### Calculated distance to the site's neighbours and substitution energy of point defects in crystals that contain scandium

The distance to the site's neighbours and substitution energy of 8 point defects in crystals that contain scandium were calculated with PBEsol in VASP and are tabulated below.

```
crystal    crystal structure                                                                defect  mean distance to neighbours (Å)  substitution energy (eV)
ScAl2GaO6                 R3                                            In-doped, cell of 40 atoms                            2.156                     1.055
Sc3InB                 Pm-3m                                             N-doped, cell of 35 atoms                            2.246                    -4.278
ScCo2Si2              I4/mmm                                            Ni-doped, cell of 25 atoms                            2.249                     0.099
YScInN3                 P3m1                                            Zr-doped, cell of 24 atoms                            2.274                     0.201
ScS                rock salt                                             N-doped, cell of 32 atoms                            2.292                     0.374
LuSc3N4                 R-3m                                            Ca-doped, cell of 32 atoms                            2.357                     3.431
ScInN2                  R-3m  Ge-doped, +1.2% biaxial strain in the (0001) plane, cell of 28 atoms                            2.517                     5.134
Sc6FeSb2               P-62m                                            Pb-doped, cell of 27 atoms                            3.031                     1.169
```

In-doped ScAl2GaO6 has the smallest distance to the site's neighbours (2.156 Å), and Pb-doped Sc6FeSb2 the largest (3.031 Å). In most cases the substitution energy is higher where the distance to the site's neighbours is larger. Although the distance to the site's neighbours of Ni-doped ScCo2Si2 is larger than that of In-doped ScAl2GaO6 (2.249 Å against 2.156 Å), its substitution energy is lower (0.099 eV against 1.055 eV). The distance to the site's neighbours of N-doped Sc3InB (2.246 Å) is close to that of Zr-doped YScInN3 (2.274 Å), while the substitution energy is -4.278 eV and 0.201 eV respectively. Each defect is neutral, and its energy assumes that atoms are exchanged with the pure elements.